Below are 10 point defects in crystals that contain phosphorus. The columns give their distance to the site's neighbours and change in volume per atom. These values come from MACE-MPA-0 calculations in MACE.

\begin{tabular}{lrrrr}
\hline
crystal & crystal structure & defect & mean distance to neighbours (Å) & change in volume (\%) \\
\hline
Ga3PN2 & P6\_3mc & 8.33\% C & 2.005 & 0.1 \\
In5As4P & R3m & Ge-doped, cell of 30 atoms & 2.634 & 0.1 \\
AlGa3P4 & P-43m & Ni-doped, cell of 32 atoms & 2.224 & -1.5 \\
GaB5As3P3 & P3m1 & Ge-doped, cell of 36 atoms & 2.281 & 0.1 \\
Al3SbAsP & P3m1 & 3.7\% Si & 2.496 & -0.4 \\
In5SbP4 & I-4m2 & 25\% S & 2.642 & 0.9 \\
InP & zinc blende & Te-doped, cell of 32 atoms & 2.703 & 0.9 \\
Na2CuP & Cmcm & C-doped, cell of 32 atoms & 1.883 & -1.5 \\
BPO4 & I-4 & V-doped, cell of 30 atoms & 1.730 & 5.2 \\
In2AsP & C222 & S-doped, +1\% biaxial strain in the (110) plane, cell of 32 atoms & 2.678 & -0.6 \\
\hline
\end{tabular}

The change in volume per atom does not follow the distance to the site's neighbours in any clear way here. 4 crystals contain indium. Their mean distance to the site's neighbours is 2.664 Å. The mean for the others is 2.103 Å. The distance to the site's neighbours ranges from 1.730 Å to 2.703 Å. The low end is V-doped BPO4. The high end is Te-doped InP.